Calculated Debye temperature and lattice parameter a for crystals of the Cu3Au type that contain silver

Below are the Debye temperature and lattice parameter a of 7 crystals of the Cu3Au type that contain silver, each calculated with r2SCAN using the unnamed plane-wave code.

<table>
<tr><th>crystal</th><th>elastic Debye temperature (K)</th><th>a (Å)</th></tr>
<tr><td>AgAu3</td><td>156</td><td>4.115</td></tr>
<tr><td>Ti3Ag</td><td>182</td><td>4.079</td></tr>
<tr><td>InAg3</td><td>193</td><td>4.188</td></tr>
<tr><td>Ag3Au</td><td>202</td><td>4.106</td></tr>
<tr><td>Ag3Pt</td><td>222</td><td>4.051</td></tr>
<tr><td>CuAg3</td><td>265</td><td>3.990</td></tr>
<tr><td>AgMo3</td><td>398</td><td>3.975</td></tr>
</table>

I find the highest Debye temperature for AgMo3 (398 K) and the lowest for AgAu3 (156 K). I see a tendency for a larger lattice parameter a to go with a lower Debye temperature. It is not without exceptions. Compare InAg3 with AgAu3: InAg3 has the larger lattice parameter a (4.188 Å versus 4.115 Å), but a Debye temperature (193 K) that is higher than that of AgAu3 (156 K).